## A table of effective hole mass, minimum direct gap and effective electron mass for crystals that contain gallium

In this example we computed the effective hole mass, minimum direct gap and effective electron mass of 10 crystals that contain gallium. Every calculation used PBEsol and was run in GPAW. We did not relax the structures in this step. They had already been relaxed with r2SCAN. These results did not show whether each of the crystals can be made in practice, and some of them exist only on paper.

| crystal | hole mass (mₑ) | minimum direct gap (eV) | electron mass (mₑ) |
|---|---|---|---|
| YAlGa2N4 (I-4) | 1.69 | 2.5 | 0.252 |
| GaInP2 (Pmn2_1) | 0.17 | 0.9 | 0.074 |
| GaBSbAs (R3m) | 0.15 | 0.9 | 0.291 |
| Ga5As4P (Cm) | 0.11 | 0.7 | 0.043 |
| Al2Ga3Sb5 (C2) | 0.08 | 0.5 | 0.034 |
| GaCuSeS (P-4) | 0.22 | 0.4 | 0.071 |
| AlGaIn6Se8 (Amm2) | 0.40 | 0.4 | 0.423 |
| Ga2CuAuS4 (I-4) | 0.22 | 0.3 | 0.073 |
| AlGaTe2 (I4/mcm) | 0.39 | 0.3 | 0.395 |
| GaInN2 (P3m1) | 0.14 | 0.3 | 0.051 |

We looked for a trend between the effective electron mass and the minimum direct gap and did not find one in this table.